**Density of states near the Fermi level and work function computed for a set of films that contain silicon**

For 7 films that contain silicon, the density of states near the Fermi level and work function were calculated with r2SCAN in VASP 6.6.1 and are given in the table. All crystal structures had previously been relaxed using PBE.

| crystal | crystal structure | film | DOS within 0.2 eV of the Fermi level (states/eV per atom) | work function (eV) |
|---|---|---|---|---|
| BaSi2(11-20) | CdI2 type | 12.2 Å | 0.26 | 3.0 |
| ZrTiSi2(100) | Pmn2_1 | 5.6 Å | 0.46 | 3.9 |
| Zr3Ru2WSi3(010) | Amm2 | 17.8 Å | 0.49 | 3.9 |
| TiMoSi4(110) | F222 | 6.1 Å | 0.55 | 4.3 |
| TiSi2(100) | Cmcm | 5.3 Å | 0.84 | 4.5 |
| WSi2(001) | I4/mmm | 7.9 Å | 0.49 | 4.6 |
| CoNiSi2(010) | Pmn2_1 | 10.4 Å | 0.66 | 5.0 |

In general, the work function is larger where the density of states near the Fermi level is higher. An exception appears when TiMoSi4(110) is compared with WSi2(001). With a density of states near the Fermi level of 0.55 states/eV per atom against 0.49 states/eV per atom, TiMoSi4(110) has the higher density of states near the Fermi level, while its work function (4.3 eV) is smaller than that of WSi2(001) (4.6 eV).